Crystals that contain cadmium and their computed density and volume per atom

For 9 crystals that contain cadmium I ran PET-OMAD-S calculations in UPET. The table shows the resulting density and volume per atom. I didn't compute the mean atomic mass. It is simply worked out from the formula.

| crystal | density (g/cm³) | mean atomic mass (u) | volume per atom (Å³) |
|---|---|---|---|
| Be4CdS5 (R3m) | 3.21 | 31 | 16.0 |
| Mg2Zn2CdO5 (R3m) | 4.88 | 37 | 12.6 |
| CaCdF4 (P4/mmm) | 4.80 | 38 | 13.2 |
| CdTiO3 (I4/mcm) | 6.30 | 42 | 11.0 |
| Mg2ZnCdTe4 (Cm) | 4.75 | 92 | 32.2 |
| CdHg3TeS3 (P3m1) | 7.13 | 117 | 27.3 |
| ZnCdHgTe3 (Cm) | 6.56 | 127 | 32.1 |
| YCdPb (half-Heusler) | 8.11 | 136 | 27.9 |
| CdAu (CsCl type) | 14.08 | 155 | 18.2 |

I get the highest density for CdAu, 14.08 g/cm³, and the lowest density for Be4CdS5, 3.21 g/cm³. The density and the mean atomic mass follow each other fairly well: a higher density mostly means a higher mean atomic mass, with some exceptions.

It doesn't hold for every pair. For Mg2Zn2CdO5 I get a density of 4.88 g/cm³ and a mean atomic mass of 37 u, for Mg2ZnCdTe4 a density of 4.75 g/cm³ and a mean atomic mass of 92 u, so Mg2Zn2CdO5 has the higher density but its mean atomic mass is lower. CaCdF4 and Mg2ZnCdTe4 have nearly the same density (4.80 g/cm³ and 4.75 g/cm³), but their mean atomic mass differs clearly: 38 u against 92 u.